### Table of mean nearest-neighbour distance and estimated Vickers hardness, crystals that contain gallium

For 7 crystals that contain gallium, the mean nearest-neighbour distance and estimated Vickers hardness were calculated in VASP with PBEsol. The results are tabulated here. Unlike the other columns, the mean atomic mass follows directly from the formula.

```
crystal,structure,mean nearest-neighbour distance (Å),estimated Vickers hardness (GPa),mean atomic mass (u)
AlGa4Sb5,Imm2,2.648,4.6,91.5
GaIn3As3P,R3m,2.545,4.4,83.7
Ga2SbAs,P3m1,2.508,5.1,84.0
Ga4SbAs3,Pmm2,2.475,5.8,78.2
Ga2AsP,I-42d,2.381,7.3,61.3
Al2GaAsP2,P3m1,2.380,6.9,43.4
Ga3B2P5,R3m,2.131,10.5,38.6
```

In most cases, the mean nearest-neighbour distance is smaller where the estimated Vickers hardness is higher. Compare AlGa4Sb5 and GaIn3As3P: estimated Vickers hardness 4.6 GPa against 4.4 GPa, mean nearest-neighbour distance 2.648 Å against 2.545 Å. Despite the higher estimated Vickers hardness, AlGa4Sb5 has the larger mean nearest-neighbour distance.